# Computed minimum direct gap and formation energy for crystals of three elements

The table below lists the minimum direct gap and formation energy of 7 crystals of three elements, as calculated with r2SCAN in VASP.

| crystal | structure | minimum direct gap (eV) | formation energy (eV/atom) |
|---|---|---|---|
| LaYO3 | Pnma | 5.05 | −3.8338 |
| BaGe2O5 | P-1 | 2.96 | −2.2195 |
| TlPbBr3 | R-3c | 2.74 | −1.1200 |
| Zn2CdS3 | Imm2 | 2.14 | −0.9109 |
| Mg2TaN3 | C2/m | 1.89 | −1.3669 |
| TaIrSi | half-Heusler | 1.76 | −0.8420 |
| In5AsP4 | Cm | 0.81 | −0.3732 |

Crystals with a higher formation energy tend to have a smaller minimum direct gap, although the relation is not strict. One departure from the trend concerns TlPbBr3 and Mg2TaN3. With a formation energy of −1.1200 eV/atom, TlPbBr3 lies above Mg2TaN3 at −1.3669 eV/atom, but its minimum direct gap, 2.74 eV, is larger than that of Mg2TaN3, 1.89 eV. Of the crystals in the table, In5AsP4 has the highest formation energy, at −0.3732 eV/atom, and LaYO3 the lowest, at −3.8338 eV/atom.